We calculate the elastic constant C11 and longitudinal speed of sound of 10 crystals with the rock-salt structure with WC, using GPAW, and collect the values in the table below.

```
crystal	C11 (GPa)	longitudinal speed of sound (km/s)
CeS	262	5.064
PbSe	141	3.353
ZnO	262	6.391
LiI	45	3.189
BaS	106	4.317
GaN	418	8.138
CdO	218	5.081
BaSe	95	3.744
BaO	142	4.659
PbS	152	3.681
```

A higher longitudinal speed of sound tends to go with a higher elastic constant C11 in this table. Counter to this tendency, the elastic constant C11 of BaS (106 GPa) is lower than that of PbS (152 GPa), even though the longitudinal speed of sound of BaS is higher (4.317 km/s vs 3.681 km/s).